Using VASP 6.6.1 with PBEsol, we computed density, mean nearest-neighbour distance and lattice thermal conductivity at 300 K for 21 crystals that contain cadmium. The values follow.

```
crystal     structure  density (g/cm³)  mean nearest-neighbour distance (Å)  lattice thermal conductivity at 300 K (W/(m K))
Zn3CdO4         P-4m2              6.0                                2.004                                            15.56
Be3CdSe4        P-43m              4.8                                2.305                                            14.30
Zn2CdS3         I-4m2              4.5                                2.362                                            13.14
ZnCdSeS          P3m1              5.1                                2.441                                            10.00
CdZnS2         P6_3mc              4.6                                2.373                                             9.65
ZnCdSe2         P-4m2              5.5                                2.501                                             7.24
Mg3CdSe4        P-43m              3.9                                2.578                                             7.10
Cd2GeSnAs4        I-4              5.6                                2.519                                             6.42
MgBeCdS3         P3m1              3.3                                2.286                                             6.07
Mg2CdSeS2      Cmc2_1              3.5                                2.479                                             5.85
BeCd3Se4        P-43m              5.5                                2.401                                             5.53
MgCd2Se3        I-4m2              4.9                                2.603                                             5.31
ZnCdSe2        Pmn2_1              5.5                                2.488                                             5.07
MgCdTe2          P3m1              4.8                                2.796                                             4.59
Cd3TeSe2        I-4m2              5.7                                2.675                                             4.42
MgCdTe2        Pmc2_1              4.8                                2.792                                             3.82
Cd3Te2S          P3m1              5.6                                2.667                                             3.57
SrCd2As2        P-3m1              6.1                                2.797                                             2.83
TlCd2AgSe4      I-42m              6.2                                2.620                                             2.79
HgCdTe2        Pmc2_1              6.8                                2.814                                             1.60
CdHgTeSe         Pmm2              6.9                                2.702                                             1.38
```

A higher lattice thermal conductivity at 300 K mostly goes with a smaller mean nearest-neighbour distance. An exception: ZnCdSeS has the higher lattice thermal conductivity at 300 K (10.00 W/(m K) against 6.07 W/(m K) for MgBeCdS3) but a larger mean nearest-neighbour distance (2.441 Å against 2.286 Å).

In a further exception, the lattice thermal conductivity at 300 K of MgCdTe2 (P3m1) is higher than that of TlCd2AgSe4, 4.59 W/(m K) against 2.79 W/(m K), while its mean nearest-neighbour distance is larger, 2.796 Å against 2.620 Å. The highest lattice thermal conductivity at 300 K belongs to Zn3CdO4 (15.56 W/(m K)), the lowest to CdHgTeSe (1.38 W/(m K)). The 6 crystals that contain zinc have a mean lattice thermal conductivity at 300 K of 10.11 W/(m K), the others one of 5.04 W/(m K).